# Computed density of states near the Fermi level and maximum atomic spin moment in point defects in crystals that contain cobalt

The table lists 13 point defects in crystals that contain cobalt with their density of states near the Fermi level and maximum atomic spin moment, all calculated with PBE in SIESTA. Before these calculations, the structures had been relaxed with PBEsol.

| crystal | crystal structure | defect | DOS within 0.4 eV of the Fermi level (states/eV per atom) | max. spin moment of an atom (μB) |
|---|---|---|---|---|
| BaCoO3 | P6_3/mmc | Ba vacancy, cell of 29 atoms | 0.413 | 0.96 |
| MnCo2Ge | Heusler | 25% V | 0.468 | 3.05 |
| TiCo2Sn | Heusler | 25% Ni | 0.683 | 1.13 |
| NbFeCo3Cu3 | P-4m2 | 8.33% Zn | 0.792 | 2.81 |
| FeCo2Ni | P4/mmm | 25% Au | 0.875 | 2.71 |
| Fe2Co3Pt3 | P-4m2 | 12.5% Cu | 0.923 | 2.96 |
| CoCuPt2 | Pmmm | 25% Pd | 0.932 | 1.97 |
| Fe2CoNi | P4/mmm | 12.5% Ga | 0.945 | 2.51 |
| Co23B6 | Fm-3m | Ni-doped, cell of 29 atoms | 1.091 | 1.89 |
| MnFeCo3Ni3 | P4mm | 8.33% Ir | 1.098 | 2.66 |
| CoNiPt2 | Pmmm | 25% Al | 1.132 | 1.92 |
| Co3Ir | P-6m2 | 25% Mn | 1.160 | 2.53 |
| TaNb3Co8 | R3m | 12.5% Fe | 1.438 | 1.37 |

The density of states near the Fermi level is highest for TaNb3Co8 with 12.5% Fe (1.438 states/eV per atom) and lowest for the Ba vacancy in BaCoO3 (0.413 states/eV per atom). The densities of states near the Fermi level do not follow the maximum atomic spin moments in any clear way in these data.